Calculated values of density of states near the Fermi level and mean nearest-neighbour distance are given below for 13 crystals that contain tungsten. All were obtained with PBE using CP2K.

```
crystal            structure  DOS within 0.2 eV of the Fermi level (states/eV per atom)  mean nearest-neighbour distance (Å)
AuW                CsCl type                                                      1.276                                 2.79
RuW                  WC type                                                      0.821                                 2.75
TiW5                    Cmmm                                                      0.487                                 2.72
Zr2VW3                  Cmmm                                                      1.091                                 2.71
NiW2                  I4/mmm                                                      1.400                                 2.67
AlOs2W               Heusler                                                      0.681                                 2.66
Ru2W                  I4/mmm                                                      1.272                                 2.61
Ti2W2Si3Ge                Pm                                                      0.509                                 2.58
Pt3WSi4                   Pm                                                      0.432                                 2.47
ZrNb3WC5                 R3m                                                      0.319                                 2.23
CuWO3       cubic perovskite                                                      0.239                                 2.10
TaW3CN3                   Cm                                                      0.520                                 1.98
WSiN2                   P3m1                                                      0.090                                 1.83
```

Of all entries, the density of states near the Fermi level is highest for NiW2 (1.400 states/eV per atom) and lowest for WSiN2 (0.090 states/eV per atom). Crystals with a higher density of states near the Fermi level tend to have a larger mean nearest-neighbour distance as well. Against this trend, the mean nearest-neighbour distance of Ru2W (2.61 Å) is smaller than that of TiW5 (2.72 Å), even though the density of states near the Fermi level of Ru2W (1.272 states/eV per atom) is higher than that of TiW5 (0.487 states/eV per atom). The 3 crystals that contain silicon have a mean density of states near the Fermi level of 0.344 states/eV per atom, the others one of 0.811 states/eV per atom.